Calculated basal-plane Drude plasma energy, basal-plane product of resistivity and mean free path, shear modulus and mean nearest-neighbour distance for crystals that contain ruthenium

For 9 crystals that contain ruthenium, the basal-plane Drude plasma energy, basal-plane product of resistivity and mean free path, shear modulus and mean nearest-neighbour distance were computed at the PBE level with VASP 6.6.1. The values are given in the table.

| crystal | structure | basal-plane Drude plasma energy (eV) | basal-plane product of resistivity and mean free path (×10⁻¹⁶ Ω m²) | shear modulus (GPa) | mean nearest-neighbour distance (Å) |
|---|---|---|---|---|---|
| ScRu | CsCl type | 7.332 | 6.333 | 54.71 | 2.783 |
| Sc3CuRu2 | P-3m1 | 3.614 | 18.127 | 53.99 | 2.777 |
| Sc3Cu2Ru | P-3m1 | 4.704 | 10.874 | 43.89 | 2.775 |
| TaNbRu2 | P4/mmm | 5.666 | 7.998 | 83.68 | 2.725 |
| NbAl2Ru3 | P-3m1 | 3.766 | 15.071 | 108.16 | 2.621 |
| ScAl2Ru3 | P-3m1 | 4.715 | 9.274 | 77.45 | 2.618 |
| Al3NiRu | I4mm | 4.611 | 12.694 | 84.93 | 2.533 |
| HfPtRuSi2 | I-4m2 | 4.289 | 16.438 | 86.48 | 2.476 |
| ZrNiRuSi2 | I-4m2 | 3.838 | 15.851 | 92.10 | 2.457 |

The mean nearest-neighbour distance tended to fall as the shear modulus rose. One deviation concerned ScRu and Sc3Cu2Ru. Although ScRu had the higher shear modulus, with 54.71 GPa against 43.89 GPa, its mean nearest-neighbour distance (2.783 Å) was larger than that of Sc3Cu2Ru (2.775 Å). NbAl2Ru3 and Al3NiRu formed a further exception: the shear modulus of NbAl2Ru3 was higher (108.16 GPa against 84.93 GPa), whereas its mean nearest-neighbour distance was larger (2.621 Å against 2.533 Å). Grouping the crystals showed a mean shear modulus of 57.51 GPa for the 4 that contain scandium, against 91.07 GPa for all others.